# Crystals of space group Amm2: minimum direct gap and volume per atom

The table lists the minimum direct gap and volume per atom of 9 crystals of space group Amm2. All values were calculated with PBE in VASP. Volumes from PBE tend to be slightly larger than measured volumes. As a result, the calculated densities are slightly too low.

<table>
<tr><th>crystal</th><th>minimum direct gap (eV)</th><th>volume per atom (Å³)</th></tr>
<tr><td>TiZnBi2O6</td><td>2.959</td><td>15.66</td></tr>
<tr><td>AlGa3As2P2</td><td>1.025</td><td>22.22</td></tr>
<tr><td>CsLuTi2O6</td><td>3.302</td><td>13.58</td></tr>
<tr><td>KLuTi2O6</td><td>2.914</td><td>12.16</td></tr>
<tr><td>KInH2O2</td><td>1.371</td><td>16.13</td></tr>
<tr><td>NaLaTi2S6</td><td>0.705</td><td>21.96</td></tr>
<tr><td>RbLuTi2O6</td><td>2.996</td><td>12.53</td></tr>
<tr><td>CsNa2S3</td><td>1.753</td><td>31.01</td></tr>
<tr><td>SrCaHf2O6</td><td>4.249</td><td>14.12</td></tr>
</table>

The minimum direct gap generally decreases with increasing volume per atom. This holds for most, though not necessarily all, of the crystals. An example against the trend is SrCaHf2O6. Its volume per atom of 14.12 Å³ exceeds the 12.16 Å³ of KLuTi2O6. Its minimum direct gap of 4.249 eV is nonetheless larger than that of KLuTi2O6, which is 2.914 eV. CsNa2S3 and NaLaTi2S6 form another exception. The volume per atom of CsNa2S3 (31.01 Å³) is larger than that of NaLaTi2S6 (21.96 Å³). The minimum direct gap of CsNa2S3 (1.753 eV) is, however, larger than that of NaLaTi2S6 (0.705 eV). The series KLuTi2O6 2.914 eV, RbLuTi2O6 2.996 eV, CsLuTi2O6 3.302 eV differs only in one element, taken from successive rows of one group. Each step down the group raises the minimum direct gap.